Computed mean nearest-neighbour distance, lattice parameter b and density of states near the Fermi level for crystals of space group P2/m

I calculated the mean nearest-neighbour distance, lattice parameter b and density of states near the Fermi level of 17 crystals of space group P2/m with rev-vdW-DF2, using CP2K, and collect the results in the table below.

| crystal | mean nearest-neighbour distance (Å) | b (Å) | DOS within 0.2 eV of the Fermi level (states/eV per atom) |
|---|---|---|---|
| PtWTe4 | 2.7441 | 3.83 | 0.61 |
| ZrTi2NbN4 | 2.1600 | 3.09 | 0.43 |
| TaGaSe4 | 2.5742 | 3.59 | 0.28 |
| HfPtTe4 | 2.7942 | 4.04 | 0.35 |
| PtWSe4 | 2.5500 | 3.57 | 0.54 |
| PtWS4 | 2.4110 | 3.41 | 0.47 |
| Zr4Si3Ge | 2.7324 | 3.96 | 0.40 |
| HfTiNb2N4 | 2.1712 | 3.10 | 0.40 |
| Al3InAs4 | 2.6556 | 3.83 | 0.31 |
| HfNbS4 | 2.5039 | 3.47 | 0.40 |
| InAgAu2Sn4 | 2.8681 | 4.50 | 0.46 |
| ZrSnSe2S2 | 2.6457 | 3.76 | 0.24 |
| Ti2NbMoN4 | 2.1283 | 3.03 | 0.47 |
| ScTaSb2Cl2 | 2.6441 | 3.19 | 0.44 |
| WSnSe4 | 2.5921 | 3.63 | 0.36 |
| InAu2PdSn4 | 2.7989 | 4.44 | 0.45 |
| NbAlBi2Cl2 | 2.7041 | 3.23 | 0.69 |

- Crystals with a larger lattice parameter b tend to have a larger mean nearest-neighbour distance as well, although the trend is not strict.
- This does not hold for TaGaSe4 and NbAlBi2Cl2. Although TaGaSe4 has the larger lattice parameter b (3.59 Å against 3.23 Å), its mean nearest-neighbour distance (2.5742 Å) is smaller than that of NbAlBi2Cl2 (2.7041 Å).
- The 3 crystals that contain indium have a mean lattice parameter b of 4.26 Å, compared with 3.49 Å for the remaining ones.